Distance to the site's neighbours, change in volume per atom and density of states near the Fermi level of point defects in crystals that contain niobium

The following table collects calculated values of the distance to the site's neighbours, change in volume per atom and density of states near the Fermi level for 8 point defects in crystals that contain niobium. Each value was obtained with r2SCAN, as implemented in VASP.

```
crystal,crystal structure,defect,mean distance to neighbours (Å),change in volume (%),DOS within 0.4 eV of the Fermi level (states/eV per atom)
Nb3Al,Pm-3n,"Mo-doped, cell of 32 atoms",2.98,-0.5,1.17
NbCr2,cubic Laves,"Hf-doped, cell of 24 atoms",2.91,0.7,0.95
NbAl2Ru,I-4m2,"Pt-doped, cell of 32 atoms",2.79,0.6,0.49
TaNbC2,R-3m,"V-doped, cell of 28 atoms",2.21,-1.1,0.32
NbV2WSi8,Pmmm,"Ti-doped, cell of 24 atoms",2.62,1.3,0.32
Hf2TiNb3N6,P3m1,"Se-doped, cell of 48 atoms",2.43,3.0,0.31
TaNb5N6,P-6m2,20% Ti,2.19,-1.6,0.29
TaNbN2,P-6,16.7% W,2.00,-0.4,0.18
```

The density of states near the Fermi level ranges from 0.18 states/eV per atom for TaNbN2 with 16.7% W to 1.17 states/eV per atom for Mo-doped Nb3Al. The table shows a tendency for the distance to the site's neighbours to grow as the density of states near the Fermi level grows. The tendency does not hold for V-doped TaNbC2 and Se-doped Hf2TiNb3N6. Of the two, V-doped TaNbC2 has the higher density of states near the Fermi level, at 0.32 states/eV per atom compared with 0.31 states/eV per atom. Its distance to the site's neighbours, however, is smaller: 2.21 Å compared with 2.43 Å. Averaged over the 3 crystals that contain nitrogen, the density of states near the Fermi level is 0.26 states/eV per atom. The remaining crystals average 0.65 states/eV per atom.